**Crystals of space group Im-3m: Poisson's ratio, mean nearest-neighbour distance and formation energy**

This table holds calculated Poisson's ratio, mean nearest-neighbour distance and formation energy of 8 crystals of space group Im-3m. Method: MACE-MPA-0, program: MACE.

| crystal | Poisson's ratio | mean nearest-neighbour distance (Å) | formation energy (eV/atom) |
|---|---|---|---|
| Ti12Al3InN4 | 0.255 | 2.24 | -1.0001 |
| Ba4HfNb3O12 | 0.290 | 2.25 | -3.0434 |
| AgTe3 | 0.319 | 3.07 | -0.0664 |
| TiNb3Al12 | 0.331 | 2.81 | -0.3034 |
| V7Ru | 0.358 | 2.60 | -0.1734 |
| V7Cu | 0.362 | 2.57 | 0.0443 |
| Nb7W | 0.440 | 2.85 | -0.0235 |
| Al12Ag3Au | 0.449 | 2.86 | -0.0026 |

A higher formation energy is mostly found in crystals whose Poisson's ratio is higher. Ba4HfNb3O12 does not fit this trend. Its Poisson's ratio is higher than that of Ti12Al3InN4 (0.290 against 0.255), yet its formation energy is lower (-3.0434 eV/atom against -1.0001 eV/atom). Of all crystals here, Al12Ag3Au has the highest Poisson's ratio and Ti12Al3InN4 the lowest.